## Distance to the site's neighbours, change in volume per atom and substitution energy of indium-doped crystals

For 7 indium-doped crystals, we calculated the distance to the site's neighbours, change in volume per atom and substitution energy using PBE as implemented in the unnamed code, and the results are collected here.

<table>
<tr><th>crystal</th><th>crystal structure</th><th>defect</th><th>mean distance to neighbours (Å)</th><th>change in volume (%)</th><th>substitution energy (eV)</th></tr>
<tr><td>BaTiO3</td><td>P6_3/mmc</td><td>In-doped, cell of 30 atoms</td><td>2.1601</td><td>3.93</td><td>6.3</td></tr>
<tr><td>SiC</td><td>P6_3mc</td><td>In-doped, cell of 32 atoms</td><td>2.1322</td><td>3.18</td><td>4.4</td></tr>
<tr><td>WSiC2</td><td>P6_3mc</td><td>In-doped, cell of 32 atoms</td><td>2.2028</td><td>2.96</td><td>2.4</td></tr>
<tr><td>LuRu2Si2</td><td>I4/mmm</td><td>In-doped, cell of 25 atoms</td><td>2.6049</td><td>2.90</td><td>2.8</td></tr>
<tr><td>Mg3Zn2O5</td><td>Immm</td><td>In-doped, cell of 50 atoms</td><td>2.2146</td><td>2.55</td><td>1.8</td></tr>
<tr><td>Al3Ga2</td><td>C2/m</td><td>In-doped, cell of 30 atoms</td><td>2.9981</td><td>1.89</td><td>0.5</td></tr>
<tr><td>SnPb2Se3</td><td>P-3m1</td><td>In-doped, cell of 24 atoms</td><td>3.0038</td><td>−0.56</td><td>0.2</td></tr>
</table>

In-doped SnPb2Se3 shows the largest distance to the site's neighbours in the table, at 3.0038 Å, while In-doped SiC shows the smallest, at 2.1322 Å. As a general tendency, the change in volume per atom is smaller in crystals whose distance to the site's neighbours is larger.

The trend does not hold for In-doped BaTiO3 and In-doped SiC. Although In-doped BaTiO3 has the larger distance to the site's neighbours (2.1601 Å versus 2.1322 Å), its change in volume per atom of 3.93 % is larger than the 3.18 % of In-doped SiC. In-doped Al3Ga2 and In-doped SnPb2Se3 are close in distance to the site's neighbours (2.9981 Å, 3.0038 Å) yet far apart in change in volume per atom (1.89 %, −0.56 %).